The table below lists the density, band gap and lattice parameter a of 10 crystals of space group Cmmm that contain oxygen, as calculated with PBEsol in CP2K 2026.2.

```
crystal  density (g/cm³)  band gap (eV)   a (Å)
Cr2MoO9            3.543           0.00  6.9711
Ca2I2O             4.274           1.63  6.1243
Sr2I2O             4.863           2.25  6.0636
Si3SnO8            5.063           2.88  6.0606
Ba2I2O             5.165           2.39  6.1031
TiRuO4             5.614           0.00  6.4488
NbInO4             6.000           1.91  6.7891
VRuO4              6.000           0.00  6.5205
VPbO4              7.195           0.00  6.7831
Ru3PbO8            7.652           0.00  6.5205
```

Crystals with a larger lattice parameter a are generally found to have a smaller band gap, although the trend is not followed in every case. Exceptions do occur. For NbInO4, a lattice parameter a of 6.7891 Å is found together with a band gap of 1.91 eV, and for TiRuO4, a lattice parameter a of 6.4488 Å together with a band gap of 0.00 eV. Thus NbInO4 has the larger lattice parameter a, but its band gap is larger. A similar lattice parameter a does not guarantee a similar band gap. For NbInO4 and VPbO4, the lattice parameter a is 6.7891 Å and 6.7831 Å, but the band gap is 1.91 eV and 0.00 eV.

With PBEsol, the calculated band gaps are usually smaller than the measured ones.